### Computed values: defect formation energy and outward shift of the neighbours of point defects in crystals that contain indium

The table covers 9 point defects in crystals that contain indium. Its columns give the defect formation energy and outward shift of the neighbours. Every value comes from a calculation with MACE-MPA-0+D3(BJ) in MACE 0.3.16.

| crystal | crystal structure | defect | defect formation energy (eV) | mean outward shift of neighbours (Å) |
|---|---|---|---|---|
| Ga5InTe6 | Cm | Ga vacancy (site 5 of 5), cell of 35 atoms | 1.417 | -0.29 |
| Zn2In2S5 | – | Zn vacancy (site 2 of 2), sheet, cell of 35 atoms | 0.962 | -0.13 |
| Sc3InN4 | R-3m | Sc vacancy (site 1 of 2), cell of 31 atoms | 7.747 | 0.12 |
| Al2InAs3 | P3m1 | Al vacancy (site 2 of 2), cell of 23 atoms | 2.483 | -0.55 |
| Al3GaIn2N6 | Cm | Ga-on-In antisite (site 1 of 2), cell of 36 atoms | -1.367 | -0.16 |
| Sc4InN5 | I4/m | Sc vacancy, cell of 29 atoms | 8.276 | 0.14 |
| InCuSe2 | I-42d | Cu-on-Se antisite, cell of 32 atoms | 2.686 | -0.08 |
| Al3In2SbAs4 | R3m | As vacancy (site 3 of 4), cell of 29 atoms | 1.966 | -0.50 |
| GaInO3 | R32 | In vacancy, cell of 39 atoms | 7.475 | 0.10 |

In defect formation energy, the Sc vacancy in Sc4InN5 leads the table with 8.276 eV. The Ga-on-In antisite in Al3GaIn2N6 comes last with -1.367 eV. The outward shift of the neighbours tends to follow the defect formation energy. It is mostly larger where the defect formation energy is higher.

The Al vacancy in Al2InAs3 and the Zn vacancy in Zn2In2S5 break the tendency. With 2.483 eV, the defect formation energy of the Al vacancy in Al2InAs3 is higher than the 0.962 eV of the Zn vacancy in Zn2In2S5. Its outward shift of the neighbours, -0.55 Å, is smaller than the -0.13 Å of the Zn vacancy in Zn2In2S5. 3 crystals in the table contain aluminium. Their mean defect formation energy is 1.027 eV. The others average 4.760 eV.

No charged defects are included. The energies are for atom exchange with the pure elements.